Gap between filled and empty levels and maximum atomic spin moment in a set of point defects in crystals that contain bismuth

For this part of the report we calculated the gap between filled and empty levels and maximum atomic spin moment of 7 point defects in crystals that contain bismuth using PBE+D3(BJ) in VASP, and the results are collected in the table.

| crystal | crystal structure | defect | gap between filled and empty levels (eV) | max. spin moment of an atom (μB) |
|---|---|---|---|---|
| PbBi4Te7 | P-3m1 | Pb-on-Te antisite (site 4 of 4), cell of 36 atoms | 0.0 | 0.25 |
| CuBiSCl2 | Cmcm | 16.7% Sn | 0.0 | 0.12 |
| BiSCl | Pnma | Cl interstitial, cell of 25 atoms | 0.0 | 0.23 |
| BiSBr | Pnma | Sn-doped, cell of 24 atoms | 0.1 | 0.25 |
| MnBi2Te4 | R-3m | Pb-doped, cell of 28 atoms | 0.5 | 4.17 |
| Bi2Se3 | Pnma | 6.25% Cr | 0.6 | 2.94 |
| BiBr3 | P-31m | 5.56% Te | 0.7 | 0.42 |

We split the table into the 3 crystals that contain sulfur and the others. The mean gap between filled and empty levels is 0.0 eV for the first group and 0.4 eV for the second. When we compare the maximum atomic spin moment with the gap between filled and empty levels, we see that a larger maximum atomic spin moment usually comes with a larger gap between filled and empty levels. Pb-doped MnBi2Te4 and BiBr3 with 5.56% Te depart from this pattern. The maximum atomic spin moment is larger for Pb-doped MnBi2Te4 (4.17 μB) than for BiBr3 with 5.56% Te (0.42 μB), yet the gap between filled and empty levels of Pb-doped MnBi2Te4, at 0.5 eV, is smaller than the 0.7 eV found for BiBr3 with 5.56% Te.